Calculated with PET-MAD-S 1.6+D3(BJ) in UPET, the minimum optical phonon frequency, volume per atom and bulk modulus of 19 crystals of four elements are collected in the table below.

```
crystal,structure,min. optical phonon at Γ (cm⁻¹),volume per atom (Å³),bulk modulus (GPa)
Ga2In2Se3S,P3m1,20.19,25.9,32.6
ZrHf2Se4S2,Cm,52.84,24.4,33.6
Cd6Te4SeS,C222,29.05,31.8,44.0
HfSnSe3S,P3m1,21.03,25.0,36.8
YSc2InN4,R3m,108.72,12.3,181.7
SrCaSbI,P4/mmm,48.38,35.1,35.4
Zn3TeSeS,Cm,65.21,23.0,61.7
WMoTe2S2,Cm,88.46,21.3,51.5
V2MoSiO10,P-4,119.14,12.1,41.9
In4TeSeS2,Cm,36.54,29.5,26.0
Mg2SiGeN4,Pc,189.03,11.1,168.5
GeSnSe3S,P3m1,25.84,23.7,39.4
Ca2Mg4Bi3Sb,Cm,42.41,29.2,37.2
YScAlN3,P3m1,155.48,11.2,192.8
WMoSe3S,Pmn2_1,21.49,20.1,42.7
Cu2WSe2S2,Cmm2,81.74,22.7,26.7
GaInTeSe,P3m1,18.53,29.8,26.8
YSc2AlN4,R3m,130.83,11.2,196.5
ScAl2InN4,R-3m,127.23,10.0,231.7
```

Of all entries, Mg2SiGeN4 reaches the highest minimum optical phonon frequency (189.03 cm⁻¹) and GaInTeSe the lowest (18.53 cm⁻¹). Crystals with a larger volume per atom mostly have a lower minimum optical phonon frequency. SrCaSbI and HfSnSe3S run against this tendency: SrCaSbI has the larger volume per atom (35.1 Å³ against 25.0 Å³), yet its minimum optical phonon frequency is higher, 48.38 cm⁻¹ against 21.03 cm⁻¹. ZrHf2Se4S2 is a further exception. Its volume per atom is larger than that of WMoSe3S (24.4 Å³ against 20.1 Å³), yet its minimum optical phonon frequency is higher than that of WMoSe3S (52.84 cm⁻¹ against 21.49 cm⁻¹). Split by whether they contain nitrogen, the crystals differ in mean minimum optical phonon frequency: 142.26 cm⁻¹ for those 5, 47.92 cm⁻¹ for the others.